**Change in volume per atom and distance to the site's neighbours in point defects in crystals that contain tantalum**

The table lists the change in volume per atom and distance to the site's neighbours of 11 point defects in crystals that contain tantalum, calculated with r2SCAN+D3(BJ) in GPAW 26.7.0.

```
crystal     crystal structure                      defect  change in volume (%)  mean distance to neighbours (Å)
TaSe2                P6_3/mmc                       25% V                −1.620                             2.52
TaMoSe3S                 P3m1                     16.7% P                −1.187                             2.44
Ta2WMoS8                 Pmm2                    12.5% Cl                −0.357                             2.51
TaWSeS3                  P3m1                     8.33% P                 0.227                             2.45
TaMoSe2S2               P-6m2  Cl-doped, cell of 24 atoms                 0.291                             2.58
TaMo3S8                 P-6m2  Br-doped, cell of 36 atoms                 0.350                             2.62
TaMoSeS3                 P3m1                    16.7% As                 0.898                             2.52
TaWSe2S2                P-6m2  Bi-doped, cell of 24 atoms                 1.502                             2.92
Ta2W2TeSe7                 Cm   I-doped, cell of 24 atoms                 1.707                             2.79
Ta2Se                  P4/nmm                    6.25% Sb                 2.396                             3.04
TaS2                CdI2 type                      25% Sc                 3.991                             2.52
```

TaS2 with 25% Sc and TaSe2 with 25% V mark the two ends of the range in change in volume per atom, with 3.991 % and −1.620 %. Change in volume per atom and distance to the site's neighbours mostly change together, with larger changes in volume per atom going along with larger distances to the site's neighbours. The trend does not always hold. TaWSeS3 with 8.33% P has a larger change in volume per atom than TaSe2 with 25% V (0.227 % against −1.620 %), yet its distance to the site's neighbours is smaller: 2.45 Å compared with 2.52 Å. TaS2 with 25% Sc and Br-doped TaMo3S8 also run against the trend. The change in volume per atom of TaS2 with 25% Sc is larger (3.991 % against 0.350 %), but the distance to the site's neighbours of TaS2 with 25% Sc, 2.52 Å, is smaller than the 2.62 Å found for Br-doped TaMo3S8.